Calculated net spin moment per atom and band gap on the k-point mesh for crystals that contain manganese

For 9 crystals that contain manganese I have put together the net spin moment per atom and band gap on the k-point mesh below. None of these numbers are measured. They come from r2SCAN calculations run in VASP. For the crystal structures, a relaxation with another method, PBE+U, was done first. Gaps under 0.1 eV are given as zero.

```
crystal              net moment per atom (μB)  gap on the k-point mesh (eV)
Mn2SeO4 (Fddd)                          0.000                          0.75
Cs2KMn2O4 (Cmcm)                        0.778                          0.00
Rb6MnFeO5 (Cm)                          0.077                          0.53
K2MnSi3O9 (R3)                          0.200                          2.31
CaMn2F10 (C2)                           0.461                          1.22
NaV4Mn3O12 (P-1)                        0.900                          0.00
LiMn3F7 (C2/c)                          0.000                          1.87
Li2Nb2MnO7 (I4/mmm)                     0.000                          1.86
MnPb2O3F (P4/nmm)                       0.572                          0.00
```

On the whole, the band gap on the k-point mesh goes down as the net spin moment per atom goes up: where the net spin moment per atom is larger, the band gap on the k-point mesh is mostly smaller. An example that does not fit is K2MnSi3O9, whose net spin moment per atom of 0.200 μB is larger than the 0.000 μB of Mn2SeO4, while its band gap on the k-point mesh, at 2.31 eV, is larger than the 0.75 eV of Mn2SeO4. A further case is CaMn2F10 compared with Rb6MnFeO5. Its net spin moment per atom is larger, 0.461 μB rather than 0.077 μB, while its band gap on the k-point mesh is larger, 1.22 eV rather than 0.53 eV.

Calculations of this sort don't establish that each crystal can be made, and some of them exist only on paper.